This page collects calculated density of states near the Fermi level and Fermi velocity for 15 crystals that contain aluminium. The calculations were carried out in FLEUR MaX-R8.1 at the LDA (VWN) level. The calculations were done on structures that had previously been relaxed with PBEsol. Unlike the other columns, the mean atomic mass follows directly from the formula.

| crystal | structure | DOS within 0.2 eV of the Fermi level (states/eV per atom) | mean atomic mass (u) | mean Fermi velocity (×10⁵ m/s) |
|---|---|---|---|---|
| AlGaAu | half-Heusler | 0.29 | 97.9 | 11.37 |
| TaAlCoRu | Pmmm | 0.75 | 92.0 | 2.98 |
| Al2Au | antifluorite | 0.30 | 83.6 | 10.86 |
| Al2Pt | antifluorite | 0.39 | 83.0 | 9.96 |
| AlCoAg2 | P3m1 | 0.67 | 75.4 | 3.84 |
| ScAlPd2 | Heusler | 0.47 | 71.2 | 6.34 |
| TiNb2Al | P4/mmm | 1.01 | 65.2 | 2.69 |
| AlRu | NiAs type | 0.56 | 64.0 | 5.71 |
| TiAlCoAg | Pmmm | 0.91 | 60.4 | 3.05 |
| LiY2Al | Heusler | 0.88 | 52.9 | 2.30 |
| Al2Rh | antifluorite | 0.48 | 52.3 | 8.06 |
| AlAs | rock salt | 0.41 | 51.0 | 7.40 |
| AlCu | NiAs type | 0.26 | 45.3 | 7.65 |
| Al2CoNi | Cm | 0.51 | 42.9 | 3.38 |
| ZrAlSiC | P4/mmm | 0.53 | 39.6 | 5.60 |

Crystals with a higher density of states near the Fermi level tend to have a lower Fermi velocity. An exception is found for Al2Au and AlCu: the density of states near the Fermi level of Al2Au is higher (0.30 states/eV per atom against 0.26 states/eV per atom), yet its Fermi velocity is higher (10.86 ×10⁵ m/s against 7.65 ×10⁵ m/s). The Fermi velocity of AlGaAu, 11.37 ×10⁵ m/s, is the highest value in the table. At the other end, 2.30 ×10⁵ m/s is obtained for LiY2Al. The mean Fermi velocity is 3.31 ×10⁵ m/s for the 4 crystals that contain cobalt and 7.09 ×10⁵ m/s for all others.